**Mean nearest-neighbour distance, density and effective electron mass for a set of crystals of space group R3**

For 9 crystals of space group R3, the mean nearest-neighbour distance, density and effective electron mass given here were calculated with LDA, using VASP 6.6.1. The calculations say nothing about whether all of these crystals can be made. A number of them are known only in theory.

```
crystal,mean nearest-neighbour distance (Å),density (g/cm³),electron mass (mₑ)
MgTiBi2O6,2.020,8.104,0.9
Ga3InO6,1.940,6.877,0.2
Mg2HfGeO6,1.941,6.434,0.5
ScAlGa2O6,1.910,5.287,0.4
Al3InO6,1.885,5.234,0.4
Mg2ZrGeO6,1.941,4.996,0.6
YAl3O6,1.892,4.709,0.5
Mg2TiGeO6,1.889,4.531,1.4
BaSr2Al3Si3H3,2.112,3.584,0.3
```

The effective electron mass ranges from 0.2 mₑ for Ga3InO6 to 1.4 mₑ for Mg2TiGeO6. No clear connection between the effective electron mass and the mean nearest-neighbour distance can be seen among these crystals.

Averaged over the 4 crystals that contain magnesium, the effective electron mass is 0.8 mₑ, compared with 0.4 mₑ for the rest. For Mg2TiGeO6 1.4 mₑ, Mg2ZrGeO6 0.6 mₑ, Mg2HfGeO6 0.5 mₑ, where a single element moves down its group, the effective electron mass falls from each crystal to the next.